## Crystals that contain thorium, with calculated density, transverse speed of sound and Young's modulus

For 16 crystals that contain thorium, the density, transverse speed of sound and Young's modulus were calculated with PBEsol in the unnamed plane-wave code and collected in the table below.

```
crystal             density (g/cm³)  transverse speed of sound (km/s)  Young's modulus (GPa)
ThTiB4 (Cmmm)                 8.012                             4.825                    432
ThLaRu6B4 (P6/mmm)           10.650                             3.137                    274
Th4SeS3O4 (I4mm)              9.160                             2.728                    176
ThHf2O6 (C2/m)                8.824                             2.637                    161
ThCu2Ge2 (P4/nmm)             9.770                             2.353                    142
ThSi2 (I4_1/amd)              7.984                             2.587                    139
Th4AsP3 (Im-3m)              10.321                             2.207                    131
Th2BrN2Cl (P4mm)              8.539                             2.243                    108
ThCu2 (P6/mmm)               10.728                             1.864                    100
Th2Sn (I4/mcm)               10.765                             1.869                     97
Th8CdCu3 (P422)              11.806                             1.648                     85
Th3Sc (Cu3Au type)           10.594                             1.780                     84
ThSc (P4/mmm)                 8.470                             1.883                     77
ThIr (Cmcm)                  15.507                             1.251                     69
ThRh (Cmcm)                  12.420                             1.331                     62
ThCs2F6 (P-62m)               5.969                             1.705                     46
```

A higher Young's modulus mostly went together with a higher transverse speed of sound. Not every crystal followed this tendency. ThCu2, with a Young's modulus of 100 GPa, had a higher Young's modulus than ThSc (77 GPa), yet its transverse speed of sound of 1.864 km/s was lower than the 1.883 km/s of ThSc. Another exception was found for ThIr and ThCs2F6. Although ThIr had the higher Young's modulus, at 69 GPa compared with 46 GPa for ThCs2F6, its transverse speed of sound (1.251 km/s) was lower than that of ThCs2F6 (1.705 km/s). The transverse speed of sound ranged from 1.251 km/s for ThIr to 4.825 km/s for ThTiB4. The calculations did not settle whether each of these crystals can be made. Some of them exist only on paper.